# Computed maximum atomic spin moment, formation energy and lattice parameter a: crystals of space group P-31c

The maximum atomic spin moment, formation energy and lattice parameter a shown here for 15 crystals of space group P-31c are calculated values. VASP 6.6.1 was used, with PBE+U as the method. Unlike the other columns, the mean atomic mass follows directly from the formula.

\begin{tabular}{lrrrr}
\hline
crystal & mean atomic mass (u) & max. spin moment of an atom (μB) & formation energy (eV/atom) & a (Å) \\
\hline
LiZnCrF6 & 26 & 2.91 & -2.943 & 5.06 \\
Na2V2B2O7 & 22 & 1.86 & -2.489 & 5.07 \\
MgNiCuF6 & 29 & 1.84 & -2.613 & 5.12 \\
LaCrTeO6 & 46 & 2.92 & -2.557 & 5.24 \\
MgNiAgF6 & 34 & 1.84 & -2.458 & 5.32 \\
SrNiCuF6 & 36 & 1.84 & -2.782 & 5.35 \\
CrCuPtF6 & 47 & 3.01 & -1.896 & 5.41 \\
NaCdNiF6 & 34 & 2.33 & -2.368 & 5.48 \\
NaCaVF6 & 25 & 1.89 & -3.546 & 5.54 \\
NaNiHgF6 & 44 & 2.31 & -2.104 & 5.56 \\
BaVCuF6 & 41 & 1.98 & -3.088 & 5.63 \\
BaNaCrF6 & 36 & 2.91 & -3.487 & 5.69 \\
CaVAgF6 & 35 & 1.89 & -3.108 & 5.71 \\
MnAg5AsO6 & 59 & 4.59 & -0.976 & 5.71 \\
MnAg5BiO6 & 69 & 3.45 & -0.938 & 5.91 \\
\hline
\end{tabular}

A tendency can be seen for the maximum atomic spin moment to be larger in crystals whose mean atomic mass is higher. An exception is found for SrNiCuF6 and LiZnCrF6: the mean atomic mass of SrNiCuF6 is higher (36 u against 26 u), yet its maximum atomic spin moment is smaller (1.84 μB against 2.91 μB). For MgNiAgF6 and NaCaVF6, too, the tendency does not hold. The mean atomic mass of MgNiAgF6 is higher (34 u against 25 u), but a maximum atomic spin moment of 1.84 μB is calculated for MgNiAgF6, which is smaller than the 1.89 μB obtained for NaCaVF6. The 11 crystals that contain fluorine have a mean maximum atomic spin moment of 2.25 μB, the others one of 3.21 μB.